Maximum atomic spin moment and band gap for crystals that contain fluorine

The table lists the maximum atomic spin moment and band gap of 14 crystals that contain fluorine, calculated with LDA+U in SIESTA. The structures used here are those relaxed with PBEsol. Mean atomic mass is derived from composition and is not a calculated result.

```
crystal          structure  max. spin moment of an atom (μB)  band gap (eV)  mean atomic mass (u)
CsMnF3    cubic perovskite                             4.661           4.77                 48.97
RbMnF3    cubic perovskite                             4.632           4.12                 39.48
MnNi3F8               P2/m                             4.627           2.82                 31.92
MnNiF4                Cmmm                             4.624           2.51                 31.60
KMnF3     cubic perovskite                             4.616           3.75                 30.21
NaMnF3    cubic perovskite                             4.597           2.45                 26.98
LiMnF3    cubic perovskite                             4.587           2.30                 23.77
Li2MnO2F                Cc                             3.727           0.83                 19.97
RbTlNiF4              I4mm                             1.774           3.19                 60.65
TlNiAgF4              I4mm                             1.766           2.07                 63.85
NaTlNiF4              I4mm                             1.765           2.93                 51.72
LiTlNiF4              I4mm                             1.756           2.96                 49.43
KNaNiF4               I4mm                             1.752           2.96                 28.11
K2NiF4              I4/mmm                             1.714           4.36                 30.41
```

In this table, the maximum atomic spin moment does not follow the band gap in any clear way. The largest maximum atomic spin moment belongs to CsMnF3 (4.661 μB), the smallest maximum atomic spin moment to K2NiF4 (1.714 μB).